For 13 crystals that contain strontium, the static permittivity and volume per atom were computed with the unnamed plane-wave code using r2SCAN+D3(BJ)-ATM. The values are collected in the table below.

| crystal | static relative permittivity | volume per atom (Å³) |
|---|---|---|
| BaSrTe2 (R-3m) | 11 | 40.1 |
| SrCa2As2 (P-3m1) | 13 | 30.1 |
| SrCl2 (fluorite) | 7 | 28.1 |
| SrO (rock salt) | 16 | 17.0 |
| SrF2 (fluorite) | 6 | 16.1 |
| Sr2SnO4 (Cmce) | 17 | 14.8 |
| Sr4TiSnO8 (C2/m) | 24 | 14.1 |
| SrZrO3 (I4/mcm) | 42 | 13.8 |
| Sr2TiO4 (I4/mmm) | 53 | 13.5 |
| Sr2ZrTiO6 (I4/m) | 67 | 12.8 |
| SrCaTi2O6 (R3) | 17 | 12.5 |
| Sr2HfGeO6 (Fm-3m) | 25 | 12.2 |
| Sr2TaAlO6 (Fm-3m) | 23 | 11.7 |

The table shows a general tendency for the volume per atom to decrease with increasing static permittivity, even if individual crystals depart from it. A comparison of Sr2TiO4 with Sr2TaAlO6 runs the other way. With 53 against 23, the static permittivity of Sr2TiO4 is higher, while its volume per atom, 13.5 Å³ against 11.7 Å³, is larger. In the case of SrCa2As2 and SrF2, the trend fails as well. With 13, the static permittivity of SrCa2As2 is higher than that of SrF2 (6), whereas the volume per atom of SrCa2As2, at 30.1 Å³, is larger than the 16.1 Å³ of SrF2. The 4 crystals that contain titanium have a mean static permittivity of 40, compared with 18 for the rest.